The product of resistivity and mean free path, minimum optical phonon frequency and basal-plane Drude plasma energy of 12 crystals of space group I4/mmm are given below. These values come from calculations with PBEsol in VASP.

```
crystal,resistivity × mean free path (×10⁻¹⁶ Ω m²),min. optical phonon at Γ (cm⁻¹),basal-plane Drude plasma energy (eV)
LaPd2Ge2,12.0,49.87,4.358
KNi2Se2,13.1,50.00,3.708
KCu2Se2,24.1,88.76,3.210
Ru2Ge3,11.5,101.78,4.678
Ti3Pd2,10.2,117.38,4.103
LuAg2,15.6,118.54,5.142
HfF2,10.8,136.27,3.093
V3Cu2,9.9,151.27,4.481
Zr2HfC3,33.5,152.02,2.994
CaFe2As2,18.5,157.85,2.824
TaAl3,50.0,162.76,1.931
MoSi2,51.5,278.34,2.218
```

Compare any two crystals in the table. In most cases, the one with the higher minimum optical phonon frequency has the lower basal-plane Drude plasma energy. An example against the trend is LuAg2 compared with KNi2Se2. With 118.54 cm⁻¹ against 50.00 cm⁻¹, LuAg2 has the higher minimum optical phonon frequency. Its basal-plane Drude plasma energy, however, is higher: 5.142 eV against 3.708 eV. For V3Cu2 and Zr2HfC3, the minimum optical phonon frequency is almost the same, at 151.27 cm⁻¹ and 152.02 cm⁻¹. The basal-plane Drude plasma energy is clearly different. It is 4.481 eV for V3Cu2 and 2.994 eV for Zr2HfC3. Of all the crystals, MoSi2 has the highest minimum optical phonon frequency, with 278.34 cm⁻¹. At the other end stands LaPd2Ge2, with 49.87 cm⁻¹.